Crystals of space group P4/mmm that contain oxygen: band gaps

Here are 9 crystals of space group P4/mmm that contain oxygen with their band gaps. The values come from vdW-DF calculations run in SIESTA 5.4.2. All structures come from an earlier relaxation with PBEsol. Mean atomic mass is listed for reference. It follows from the formula.

```
crystal     mean atomic mass (u)  band gap (eV)
La3TiAl2O9                 44.17            0.0
La2CoSiO6                  46.08            0.0
Mg3ZrHf2O9                 44.34            0.9
Sr3HfTi2O9                 45.41            1.9
Ba2ZrTiO6                  50.97            2.3
ZrHf2Pb3O9                 80.92            2.6
Ba3ZrHf2O9                 66.95            3.4
Ca3ZrHf2O9                 47.50            3.5
Sr3ZrHf2O9                 57.00            3.6
```

With only one element changing down its group, the band gap goes up and down: Mg3ZrHf2O9 0.9 eV, Ca3ZrHf2O9 3.5 eV, Sr3ZrHf2O9 3.6 eV, Ba3ZrHf2O9 3.4 eV. Mean atomic mass and band gap tend to move together here. The crystals with a higher mean atomic mass mostly show a larger band gap. This does not hold for ZrHf2Pb3O9 and Ca3ZrHf2O9, though: the mean atomic mass of ZrHf2Pb3O9 is higher (80.92 u compared with 47.50 u), yet its band gap is smaller than that of Ca3ZrHf2O9 (2.6 eV compared with 3.5 eV). The 6 crystals that contain zirconium have a mean band gap of 2.7 eV, the others one of 0.6 eV.